This table gives the Young's modulus and lattice parameter b of 8 crystals of space group P2/m that contain tin. The values come from PBE calculations run in the unnamed code.

```
crystal     Young's modulus (GPa)  b (Å)
NaLiSn4As4                     38   4.05
Cu3PtSn4                       90   4.22
Ca4SnPbO8                     145   3.36
GeSn3O8                       231   3.17
SiSn3O8                       245   3.12
SiGeSn2O8                     277   3.03
SiGe2SnO8                     303   2.94
Si3SnO8                       378   2.83
```

The largest lattice parameter b in the table belongs to Cu3PtSn4, at 4.22 Å. The smallest belongs to Si3SnO8, at 2.83 Å. Crystals with a larger lattice parameter b mostly have a lower Young's modulus. This is a tendency, and exceptions occur. Cu3PtSn4 and NaLiSn4As4 go against this tendency. Cu3PtSn4 has the larger lattice parameter b of the two (4.22 Å against 4.05 Å). Yet its Young's modulus is higher (90 GPa against 38 GPa). Split the table by whether the crystals contain silicon. The 4 that do have a mean lattice parameter b of 2.98 Å. The others average 3.70 Å.